Calculations with PBEsol in VASP yield the density of states near the Fermi level and defect formation energy of the 8 point defects in crystals that contain tungsten in the table.

| crystal | crystal structure | defect | DOS within 0.4 eV of the Fermi level (states/eV per atom) | defect formation energy (eV) |
|---|---|---|---|---|
| TiW | CsCl type | Ti-on-W antisite, cell of 32 atoms | 1.5 | 0.0 |
| W3Si5Ge | Fmm2 | Si vacancy (next to 1 Ge, 4 Si and 5 W), cell of 26 atoms | 0.3 | 2.7 |
| Ta2Nb3WC3N3 | P31m | N interstitial, cell of 37 atoms | 0.3 | 3.0 |
| W2Mo2Si5Ge3 | Pm | Ge-on-Mo antisite (next to 3 Ge and 7 Si), cell of 24 atoms | 0.3 | 5.1 |
| WMoSi4 | C2/m | Si vacancy (next to 2 Mo, 5 Si and 3 W), cell of 35 atoms | 0.3 | 3.0 |
| RuW | WC type | Ru-on-W antisite, cell of 36 atoms | 0.8 | -0.5 |
| WMo3N4 | P-6m2 | N vacancy (next to 3 Mo and 3 W), cell of 31 atoms | 0.4 | 1.9 |
| Ti2WMoH2 | Cm | W-on-Mo antisite, cell of 24 atoms | 0.6 | 0.1 |

The 3 crystals that contain silicon have a mean density of states near the Fermi level of 0.3 states/eV per atom, the others one of 0.7 states/eV per atom. Crystals with a higher density of states near the Fermi level tend to have a lower defect formation energy. The tendency does not hold for the Ti-on-W antisite in TiW and the Ru-on-W antisite in RuW: the density of states near the Fermi level of the Ti-on-W antisite in TiW is higher (1.5 states/eV per atom against 0.8 states/eV per atom), but its defect formation energy, 0.0 eV, is higher than that of the Ru-on-W antisite in RuW, -0.5 eV. All defects are taken as neutral, with energies for atoms exchanged with the pure elements.